**Ionisation energy, band gap and electron affinity of films that contain tellurium**

This section reports calculated ionisation energy, band gap and electron affinity for 6 films that contain tellurium. All values come from AM05 calculations carried out in SIESTA 5.4.2. The crystal structures were relaxed beforehand with PBE, a different method from the one used for the values here.

| crystal | crystal structure | film | ionisation energy (eV) | band gap (eV) | electron affinity (eV) |
|---|---|---|---|---|---|
| CsVAs2Te7(100) | C2 | 5.3 Å | 4.591 | 0.3 | 4.3 |
| K2SnTe3(001) | Cmce | 13.3 Å | 5.030 | 1.2 | 3.9 |
| ZnCd2Te3(11-20) | P3m1 | 6.8 Å | 5.276 | 1.7 | 3.6 |
| CdTe(10-10) | wurtzite | 16.2 Å | 5.294 | 1.2 | 4.1 |
| Zn4HgTeSe4(100) | Imm2 | 8.4 Å | 5.450 | 1.4 | 4.1 |
| Mg5TeSe3S(100) | Imm2 | 4.3 Å | 5.583 | 2.8 | 2.8 |

Taken as a whole, the table suggests that a higher ionisation energy usually accompanies a larger band gap. One departure from the trend involves ZnCd2Te3(11-20) and CdTe(10-10). The band gap is 1.7 eV for ZnCd2Te3(11-20) and 1.2 eV for CdTe(10-10), whereas the ionisation energy is 5.276 eV and 5.294 eV respectively, so the ionisation energy of ZnCd2Te3(11-20) is lower despite its larger band gap. The ionisation energy ranges from 4.591 eV for CsVAs2Te7(100) up to 5.583 eV for Mg5TeSe3S(100).